Computed values for crystals of four elements: formation energy and effective hole mass

Calculations with PBE in VASP give the formation energy and effective hole mass for each of the 15 crystals of four elements in the table.

```
crystal             formation energy (eV/atom)  hole mass (mₑ)
Pb4Te2SeS (Fmmm)                        -0.460           0.125
AlIn3AsP3 (R3m)                         -0.311           0.160
Mg3ZnHg2Se6 (P3m1)                      -0.791           0.257
Al6SbAs3P2 (Cm)                         -0.461           0.291
Mg3Cd4Te6Se (R3m)                       -0.653           0.315
YSc2GaN4 (I4/mmm)                       -1.282           0.403
Mg4TeSeS2 (R3m)                         -1.199           0.469
CaZr2SnS6 (P4/mmm)                      -1.124           0.691
BaLaInO4 (I4mm)                         -2.464           0.953
Cd4Pb2TeS5 (P3m1)                       -0.481           1.165
BaSrHf2O6 (Fm-3m)                       -3.375           1.232
Y2ZrCdO6 (P2_1/c)                       -2.947           1.321
SrYGaO4 (I4mm)                          -2.674           1.587
Zr2HfTiO8 (I-42m)                       -3.353           1.678
CdHgC2O6 (R-3)                          -1.166           1.732
```

There is a general trend in the table. When the formation energy is higher, the effective hole mass is in most cases smaller. An exception can be seen in Cd4Pb2TeS5 and YSc2GaN4. With a formation energy of -0.481 eV/atom against -1.282 eV/atom, Cd4Pb2TeS5 has the higher formation energy, and still its effective hole mass is larger: 1.165 mₑ against 0.403 mₑ for YSc2GaN4. With -0.311 eV/atom, the formation energy of AlIn3AsP3 is the highest in the table. The formation energy of BaSrHf2O6, -3.375 eV/atom, is the lowest. Averaged over the 6 crystals that contain oxygen, the formation energy comes to -2.663 eV/atom, compared with -0.751 eV/atom for the rest.